Films with (100) faces: work function and density of states near the Fermi level

For each of 14 films with (100) faces the table gives work function and density of states near the Fermi level from rev-vdW-DF2 calculations run in CP2K. Relaxation of the structures had been done earlier, with PBE.

```
crystal          crystal structure                    film  work function (eV)  DOS within 0.2 eV of the Fermi level (states/eV per atom)
YScPb(100)                  I4/mmm                   4.5 Å               3.406                                                      1.702
PtIr(100)                     C2/m                  13.5 Å               5.877                                                      1.399
Ta2Se(100)                  P4/nmm                   8.4 Å               4.259                                                      1.053
LiSc2Ga2(100)               P4/mbm                  13.7 Å               3.643                                                      0.993
TaNbN2(100)                   Imm2                   4.4 Å               4.249                                                      0.838
TiGaSb(100)                   Fdd2                   5.3 Å               4.502                                                      0.814
WMoN2(100)                    Imm2                   7.2 Å               4.691                                                      0.645
CaYAgGe(100)                  C2/m                  11.0 Å               3.031                                                      0.631
TiTaMo2Si4(100)                  –  8 Å, Ta at the surface               4.726                                                      0.596
LaCu2Ge2(100)               I4/mmm                   8.5 Å               4.019                                                      0.542
AlIn6(100)                    C2/m                   5.8 Å               4.123                                                      0.531
HfTiN2(100)                 P4/nmm                   4.7 Å               3.773                                                      0.527
LaRuSi3(100)                  I4mm                   6.4 Å               4.213                                                      0.499
Si2Ge2SnC(100)                Imm2                   5.8 Å               4.958                                                      0.298
```

The table shows no clear relation between work function and density of states near the Fermi level.